# Density and mean nearest-neighbour distance of crystals that contain cadmium

Below are 6 crystals that contain cadmium. The columns give their density and mean nearest-neighbour distance. These values come from PBE+D3+SOC calculations in SIESTA. The mean atomic mass is not a calculated result. It follows from the formula.

```
crystal  structure  density (g/cm³)  mean atomic mass (u)  mean nearest-neighbour distance (Å)
CdCl2       P6_3mc            4.044                  61.1                                 2.67
CdBr2       P6_3mc            5.173                  90.7                                 2.81
CdI2        P6_3mc            5.587                 122.1                                 3.02
CdHgS2         R3m            6.274                  94.3                                 2.53
HgCdSe2        R3m            6.888                 117.7                                 2.64
HgCdTe2        R3m            6.902                 142.1                                 2.81
```

- The density ranges from 4.044 g/cm³ to 6.902 g/cm³. The low end is CdCl2. The high end is HgCdTe2.
- The density mostly grows with the mean atomic mass. A few crystals may break this pattern.
- Compare CdI2 with CdHgS2. The mean atomic mass is higher for CdI2, at 122.1 u against 94.3 u. The density of CdI2, 5.587 g/cm³, is nevertheless lower than that of CdHgS2, 6.274 g/cm³.
- The volume per atom of CdI2 is 36.281 Å³. For CdHgS2 it is 24.952 Å³. Density equals mean atomic mass divided by volume per atom. The larger volume outweighs the heavier atoms of CdI2. This is why CdI2 is less dense than CdHgS2.